# The change in volume per atom, distance to the site's neighbours and maximum gap near the Fermi level of point defects in crystals that contain aluminium

The change in volume per atom, distance to the site's neighbours and maximum gap near the Fermi level of 18 point defects in crystals that contain aluminium are given in the table below. None of these values is measured: each was calculated with PBEsol in Quantum ESPRESSO.

| crystal | crystal structure | defect | change in volume (%) | mean distance to neighbours (Å) | max. gap near the Fermi level (eV) |
|---|---|---|---|---|---|
| ScAl3N4 | Pm | 12.5% Si | 11.31 | 2.295 | 0.42 |
| AlGaB4N6 | Pm | Ge-doped, cell of 24 atoms | 6.43 | 1.871 | 1.20 |
| GaAl3N4 | Pm-3m | S-doped, cell of 32 atoms | 6.05 | 2.265 | 1.46 |
| AlCuO2 | R-3m | Cd-doped, cell of 28 atoms | 5.34 | 2.210 | 1.87 |
| Sc2AlInO6 | R3 | Hf-doped, cell of 40 atoms | 1.86 | 2.082 | 3.17 |
| ZnAl2O4 | spinel | 25% Ga | 1.69 | 1.970 | 3.41 |
| Al3NO3 | R-3m | C-doped, cell of 28 atoms | 1.36 | 1.964 | 2.20 |
| ZnAlAsSe | R3m | Br-doped, cell of 28 atoms | 1.04 | 2.704 | 1.26 |
| Al2GaInAs3P | Amm2 | Hg-doped, cell of 32 atoms | 1.00 | 2.580 | 0.36 |
| Al2Ga2InN5 | R3m | 6.67% O | 0.99 | 2.027 | 0.48 |
| BaAlBO3F2 | P-62c | K-doped, cell of 48 atoms | 0.93 | 2.951 | 6.22 |
| AlBN2 | P-4m2 | C-doped, cell of 32 atoms | 0.86 | 1.796 | 1.59 |
| AlInS3 | R32 | Zn-doped, cell of 30 atoms | 0.47 | 2.534 | 1.41 |
| AlIn3As2P2 | Pmm2 | Si-doped, cell of 32 atoms | 0.44 | 2.543 | 0.45 |
| GaAlN2 | P-4m2 | 12.5% Ge | 0.38 | 1.895 | 2.68 |
| YAlO3 | Imma | Ca-doped, cell of 40 atoms | 0.04 | 2.377 | 4.49 |
| YScAl2N4 | C2 | Mg-doped, cell of 32 atoms | -0.70 | 2.214 | 1.17 |
| SrAlSnH | P3m1 | Si-doped, cell of 36 atoms | -1.60 | 2.488 | 0.64 |

Looking at the change in volume per atom, the two ends of the range are ScAl3N4 with 12.5% Si at 11.31 % and Si-doped SrAlSnH at -1.60 %. Knowing the distance to the site's neighbours of a crystal in this table does not say much about its change in volume per atom. With nearly equal distance to the site's neighbours, 1.871 Å for Ge-doped AlGaB4N6 and 1.895 Å for GaAlN2 with 12.5% Ge, the two crystals still have a clearly different change in volume per atom, 6.43 % and 0.38 %.